### Results: mean nearest-neighbour distance and surface energy of films with (010) faces that contain silicon

This section reports the mean nearest-neighbour distance and surface energy of 10 films with (010) faces that contain silicon. The values were calculated with UPET, using PET-OMat-S.

```
crystal,crystal structure,film,mean nearest-neighbour distance (Å),surface energy (J/m²)
CoNiSi(010),Pnma,7.3 Å,2.296,2.3
TiNbSi4(010),Amm2,3.5 Å,2.476,2.0
PdPtSi2(010),Pmc2_1,12.2 Å,2.420,1.8
NiPdSi2(010),Pmmn,8.2 Å,2.367,1.2
Zr3RuW2Si3(010),Amm2,12.2 Å,2.597,2.5
HfCo2WSi2(010),Pmc2_1,14.1 Å,2.391,2.5
WMoSi4(010),Cmmm,3.9 Å,2.518,2.2
Co3NiSi2(010),P2_1/m,5.5 Å,2.322,2.3
Pt2SiGe(010),Pmc2_1,18.1 Å,2.431,1.5
CoPtSiGe(010),Pmc2_1,18.1 Å,2.331,1.6
```

For the crystals listed here, the mean nearest-neighbour distance and the surface energy appear to be unrelated. Of the crystals listed, Zr3RuW2Si3(010) has the largest mean nearest-neighbour distance, 2.597 Å, and CoNiSi(010) has the smallest mean nearest-neighbour distance, 2.296 Å. A comparison of Co3NiSi2(010) and CoPtSiGe(010) shows that a similar mean nearest-neighbour distance (2.322 Å, 2.331 Å) does not imply a similar surface energy (2.3 J/m², 1.6 J/m²).